Maximum atomic spin moment and density of states near the Fermi level in crystals of space group R3m

Calculations with LDA in CP2K give the maximum atomic spin moment and density of states near the Fermi level shown here. The set holds 8 crystals of space group R3m. Each crystal structure was first relaxed with PBEsol, then used in these calculations. The calculations do not give the mean atomic mass. It follows directly from the formula.

| crystal | max. spin moment of an atom (μB) | mean atomic mass (u) | DOS within 0.2 eV of the Fermi level (states/eV per atom) |
|---|---|---|---|
| MnFeSeS | 3.771 | 55.45 | 0.49 |
| BiFeO3 | 3.109 | 62.56 | 0.49 |
| KTiPBr | 1.009 | 49.46 | 0.54 |
| KTiSe2 | 0.790 | 61.23 | 0.56 |
| Co3Sn2SeS | 0.210 | 75.04 | 0.62 |
| CdFeSO | 3.427 | 54.08 | 0.65 |
| Co3Si2SeS | 0.000 | 49.14 | 0.66 |
| AlFe3N4 | 0.000 | 31.32 | 0.70 |

Group the crystals by whether they contain iron. There are 4 that do, with a mean maximum atomic spin moment of 2.577 μB. The others have a mean of 0.502 μB. In most cases, the maximum atomic spin moment is smaller when the density of states near the Fermi level is higher. This is a tendency, not a law. One exception is CdFeSO compared with KTiPBr. The density of states near the Fermi level of CdFeSO is higher (0.65 states/eV per atom against 0.54 states/eV per atom). Its maximum atomic spin moment, 3.427 μB, is still larger than the 1.009 μB of KTiPBr.